### Values of mean nearest-neighbour distance and density of states near the Fermi level calculated for films with (100) faces

The table lists the mean nearest-neighbour distance and density of states near the Fermi level of 12 films with (100) faces, calculated with r2SCAN in the unnamed plane-wave code.

```
crystal            crystal structure                    film  mean nearest-neighbour distance (Å)  DOS within 0.2 eV of the Fermi level (states/eV per atom)
LaScTe(100)                   P4/nmm                   4.4 Å                                3.125                                                        1.4
Cu5Ir(100)                      C2/m                   6.3 Å                                2.537                                                        0.6
Pt2SiGe(100)                    Pmma                   9.9 Å                                2.444                                                        0.1
Sr2Fe2Se2OF2(100)             I4/mmm                   6.0 Å                                2.321                                                        0.1
CoNi2Si6(100)                   Immm                   7.6 Å                                2.302                                                        0.3
TiVCo2Si2(100)                Pmn2_1                   7.2 Å                                2.279                                                        0.9
Ta2Nb4C3(100)                   C2/m                   8.1 Å                                2.144                                                        0.8
LaNiBP(100)                   P4/nmm                   6.0 Å                                2.138                                                        0.5
Ti3Ir3S2O10(100)                   –  10 Å, S at the surface                                1.990                                                        0.5
VCoB2(100)                     I-4m2                   5.9 Å                                1.932                                                        0.7
VO2(100)                        Pnma                   9.3 Å                                1.811                                                        0.3
LuC2(100)                     I4/mmm                   7.0 Å                                1.663                                                        0.2
```

Knowing the mean nearest-neighbour distance of a crystal in this set says little about its density of states near the Fermi level. No crystal in the table exceeds LaScTe(100) in mean nearest-neighbour distance, at 3.125 Å, and none falls below LuC2(100), at 1.663 Å. Sr2Fe2Se2OF2(100) and TiVCo2Si2(100) are almost alike in mean nearest-neighbour distance, at 2.321 Å and 2.279 Å, while their values of density of states near the Fermi level, 0.1 states/eV per atom and 0.9 states/eV per atom, are well apart.